## Formation energy and volume per atom of crystals that contain tantalum

The table below lists the formation energy and volume per atom of 11 crystals that contain tantalum. I calculate all values with PBEsol in VASP 6.6.1.

| crystal | formation energy (eV/atom) | volume per atom (Å³) |
|---|---|---|
| CaTa2Pb2 (P4/nmm) | 0.62 | 24.5 |
| Ta6SnPb (Pm-3) | 0.08 | 18.5 |
| TaAs (wurtzite) | 0.17 | 18.0 |
| TiTaGe2 (Cmmm) | −0.34 | 16.0 |
| Sc2TaNbRu4 (P4/mmm) | −0.55 | 15.5 |
| TaPt7Si8 (Pm) | −0.68 | 15.0 |
| LaTaO4 (Cmc2_1) | −3.33 | 13.5 |
| TaVO5 (Pmn2_1) | −2.60 | 12.9 |
| Ta3Si4Ge2C5 (Cm) | 0.06 | 12.3 |
| TaNbRu2O8 (Immm) | −1.95 | 11.1 |
| Ta4CrW3N8 (P3m1) | −0.86 | 10.2 |

- LaTaO4 has the lowest formation energy, −3.33 eV/atom, and CaTa2Pb2 the highest, 0.62 eV/atom.
- Crystals with a higher formation energy mostly have a larger volume per atom as well, though not without exception.
- Against this tendency, Ta3Si4Ge2C5 has a higher formation energy than TaPt7Si8 (0.06 eV/atom against −0.68 eV/atom) and yet a smaller volume per atom (12.3 Å³ against 15.0 Å³).
- The crystals that contain oxygen (3 of them) have a mean formation energy of −2.63 eV/atom, the others one of −0.19 eV/atom.